# Density of states near the Fermi level, Fermi velocity and lattice parameter a of crystals with the half-Heusler structure that contain copper

For 12 crystals with the half-Heusler structure that contain copper, we compute the density of states near the Fermi level, Fermi velocity and lattice parameter a with r2SCAN, using GPAW, and collect the results in the table below.

```
crystal  DOS within 0.2 eV of the Fermi level (states/eV per atom)  mean Fermi velocity (×10⁵ m/s)   a (Å)
AlNiCu                                                       0.478                            7.27  5.5236
CuClF                                                        1.361                            0.84  5.5572
NiCuPt                                                       1.032                            2.32  5.6082
AlGaCu                                                       0.256                           12.46  5.7315
AlCuPt                                                       0.347                            8.94  5.8252
InCuPt                                                       0.384                           10.07  5.9592
TiCuMo                                                       0.377                            2.28  5.9913
MgCuSn                                                       0.332                           10.21  6.1814
InCuGe                                                       0.226                            9.22  6.1928
InCuAu                                                       0.385                           11.27  6.2199
CdCuSb                                                       0.282                            8.36  6.3091
MgCuBi                                                       0.151                            7.63  6.3618
```

At 6.3618 Å, the lattice parameter a of MgCuBi is the largest lattice parameter a in the table. The smallest lattice parameter a belongs to AlNiCu, with 5.5236 Å. Crystals with a larger lattice parameter a tend to have a lower density of states near the Fermi level. The trend breaks for InCuAu and AlGaCu. Although the lattice parameter a of InCuAu is larger (6.2199 Å, compared with 5.7315 Å for AlGaCu), the density of states near the Fermi level of InCuAu is higher (0.385 states/eV per atom, compared with 0.256 states/eV per atom).